Volume per atom and density of crystals that contain antimony

The rows hold 17 crystals that contain antimony. Their volume per atom and density are calculated values, obtained with PBEsol in VASP 6.6.1. Mean atomic masses follow from the formulas. They are not results of the calculations.

| crystal | structure | volume per atom (Å³) | density (g/cm³) | mean atomic mass (u) |
|---|---|---|---|---|
| NbHg2Sb3 | Cmmm | 26.0 | 9.148 | 143.2 |
| GeSb4Te7 | P-3m1 | 30.5 | 6.585 | 121.1 |
| InSb | CsCl type | 25.9 | 7.575 | 118.3 |
| GeSb2Te4 | I422 | 29.7 | 6.604 | 118.1 |
| GeSb2Te4 | P2/m | 30.5 | 6.437 | 118.1 |
| Tl2SbP3 | P-4m2 | 24.5 | 7.054 | 103.9 |
| NiSb2 | Pnnm | 20.6 | 8.106 | 100.7 |
| GaSb | I-4m2 | 22.9 | 6.952 | 95.7 |
| InSbSe4 | C2 | 27.2 | 5.618 | 92.1 |
| MgGeSb2 | P-4m2 | 31.2 | 4.524 | 85.1 |
| BeGeSb2 | P-4m2 | 25.1 | 5.380 | 81.3 |
| MgSb | rock salt | 25.3 | 4.787 | 73.0 |
| Mg3Sb2 | P-3m1 | 25.8 | 4.070 | 63.3 |
| Cs2LiSbCl6 | Fm-3m | 28.1 | 3.588 | 60.7 |
| Ga2SbP3 | P-3m1 | 18.1 | 5.424 | 59.0 |
| Sb2O3 | Fd-3m | 16.5 | 5.857 | 58.3 |
| TiSbO3 | R-3 | 13.7 | 5.268 | 43.5 |

Sort the rows by density, and the mean atomic mass mostly rises along with it. Compare Sb2O3 with MgGeSb2. The density is 5.857 g/cm³ for Sb2O3 and 4.524 g/cm³ for MgGeSb2. The mean atomic mass is 58.3 u and 85.1 u. So Sb2O3 has the higher density and yet the lower mean atomic mass. MgGeSb2 has heavier atoms than Sb2O3 and is still less dense. The larger volume per atom of MgGeSb2 accounts for this: 31.2 Å³ against 16.5 Å³. Averaged over the 3 crystals that contain magnesium, the density is 4.460 g/cm³. Over all other crystals it is 6.400 g/cm³.